**Crystals that contain molybdenum: maximum zone-centre phonon frequency without LO shift, elastic constant C33 and minimum optical phonon frequency**

We calculated the maximum zone-centre phonon frequency without LO shift, elastic constant C33 and minimum optical phonon frequency for 10 crystals that contain molybdenum with PET-MAD-S 1.6 in UPET, and the results are listed below. The mean atomic mass in the table is not a result of the calculations. It follows directly from the chemical formula.

| crystal | structure | max. phonon at Γ, no LO shift (cm⁻¹) | mean atomic mass (u) | C33 (GPa) | min. optical phonon at Γ (cm⁻¹) |
|---|---|---|---|---|---|
| Ta2W2MoN5 | P3m1 | 543.92 | 89.6 | 564 | 48.93 |
| Zr3Mo3C2N4 | P3m1 | 623.88 | 53.5 | 545 | 77.74 |
| NbRu2Mo | P4/mmm | 233.38 | 97.7 | 311 | 89.21 |
| NbMo2 | I4/mmm | 247.64 | 94.9 | 293 | 161.35 |
| Ti2TaMo3 | P4/mmm | 268.15 | 94.1 | 222 | 71.86 |
| TaWMo3P5 | P3m1 | 434.21 | 80.8 | 424 | 80.80 |
| TaW2MoN4 | P3m1 | 563.32 | 87.6 | 583 | 72.19 |
| TaNb2Mo3 | P4/mmm | 221.51 | 109.1 | 282 | 75.69 |
| WMoC | P3m1 | 612.32 | 97.3 | 475 | 142.71 |
| Mg2MoN2F | P-6m2 | 646.16 | 31.9 | 405 | 84.20 |

The maximum zone-centre phonon frequency without LO shift runs from 221.51 cm⁻¹ for TaNb2Mo3 up to 646.16 cm⁻¹ for Mg2MoN2F. The maximum zone-centre phonon frequency without LO shift and the mean atomic mass tend to move in opposite directions: where the maximum zone-centre phonon frequency without LO shift is higher, the mean atomic mass is mostly lower. The trend is not followed by WMoC and TaWMo3P5. The maximum zone-centre phonon frequency without LO shift of WMoC is higher (612.32 cm⁻¹, against 434.21 cm⁻¹ for TaWMo3P5), while the mean atomic mass of WMoC, at 97.3 u, is higher than the 80.8 u of TaWMo3P5.